Crystals that contain fluorine: density and volume per atom

The values in the following table are density and volume per atom for 14 crystals that contain fluorine, all computed with PBE in VASP 6.6.1. As is usual for PBE, the volumes are probably slightly larger than measured, and the densities slightly lower.

<table>
<tr><th>crystal</th><th>density (g/cm³)</th><th>volume per atom (Å³)</th></tr>
<tr><td>IrF (P4/nmm)</td><td>12.8</td><td>13.7</td></tr>
<tr><td>Hf3CrF (Pm-3m)</td><td>11.2</td><td>17.9</td></tr>
<tr><td>Hf5F (P-43m)</td><td>10.4</td><td>24.3</td></tr>
<tr><td>HgF2 (fluorite)</td><td>8.8</td><td>15.0</td></tr>
<tr><td>ReF4 (Pm-3m)</td><td>7.1</td><td>12.3</td></tr>
<tr><td>Sn2F (Immm)</td><td>6.1</td><td>23.4</td></tr>
<tr><td>NaYHf2F6 (Fm-3m)</td><td>5.7</td><td>16.9</td></tr>
<tr><td>CaCdF4 (P4/mmm)</td><td>4.5</td><td>13.9</td></tr>
<tr><td>Sc2F3 (P-3m1)</td><td>3.9</td><td>12.6</td></tr>
<tr><td>Ge3F2 (P-3m1)</td><td>3.7</td><td>23.1</td></tr>
<tr><td>Zn2BF (Cmmm)</td><td>3.6</td><td>18.8</td></tr>
<tr><td>CaGaF3 (P4/nmm)</td><td>3.4</td><td>16.2</td></tr>
<tr><td>SiF (CsCl type)</td><td>2.8</td><td>13.8</td></tr>
<tr><td>VAl3F (P4mm)</td><td>2.3</td><td>21.9</td></tr>
</table>

The largest volume per atom in the table belongs to Hf5F (24.3 Å³), the smallest to ReF4 (12.3 Å³). Volume per atom and density do not appear to be connected in any clear way here. Density is the mean atomic mass divided by the volume per atom. With the mass in u and the volume in Å³, multiplying by 1.6605 gives the density in g/cm³. IrF and SiF are almost equal in volume per atom, at 13.7 Å³ and 13.8 Å³, but clearly apart in density, at 12.8 g/cm³ and 2.8 g/cm³.